Here are 11 films with (010) faces, and for each one we've got the minimum direct gap, surface energy and mean nearest-neighbour distance, computed with PBEsol using VASP 6.6.1.

| crystal | crystal structure | film | minimum direct gap (eV) | surface energy (J/m²) | mean nearest-neighbour distance (Å) |
|---|---|---|---|---|---|
| Bi2Sb2Te3S3(010) | Cm | 8.3 Å | 1.08 | 0.308 | 2.622 |
| InI(010) | Cmcm | 12.5 Å | 1.45 | 0.139 | 3.191 |
| YSc2AlN4(010) | Cm | 7.9 Å | 0.54 | 2.642 | 2.046 |
| TiGeO4(010) | Cmmm | 6.4 Å | 1.79 | 0.749 | 1.843 |
| ZrHfO4(010) | Pmmn | 7.1 Å | 3.54 | 1.143 | 2.006 |
| Mg2ZnO3(010) | Immm | 6.3 Å | 2.42 | 0.932 | 2.099 |
| Sc3In2N5(010) | Immm | 4.5 Å | 1.43 | 1.066 | 2.179 |
| NbAlO4(010) | P2_12_12 | 4.9 Å | 2.63 | 1.111 | 1.833 |
| Cd3Se2S(010) | Imm2 | 19.1 Å | 1.02 | 0.338 | 2.552 |
| Sc2AlN3(010) | C2/c | 9.3 Å | 1.15 | 2.661 | 2.032 |
| Y2O3(010) | Pccn | 12.1 Å | 2.46 | 0.636 | 2.117 |

Sc2AlN3(010) has the highest surface energy here, 2.661 J/m². At the other end is InI(010), with 0.139 J/m². Mean nearest-neighbour distance and surface energy mostly pull in opposite directions in this table.

One exception is YSc2AlN4(010) against TiGeO4(010): YSc2AlN4(010) has the larger mean nearest-neighbour distance (2.046 Å versus 1.843 Å), but its surface energy is higher, 2.642 J/m² versus 0.749 J/m². Of the crystals listed, 3 contain aluminium. Their surface energy averages 2.138 J/m², against 0.664 J/m² for the remaining ones.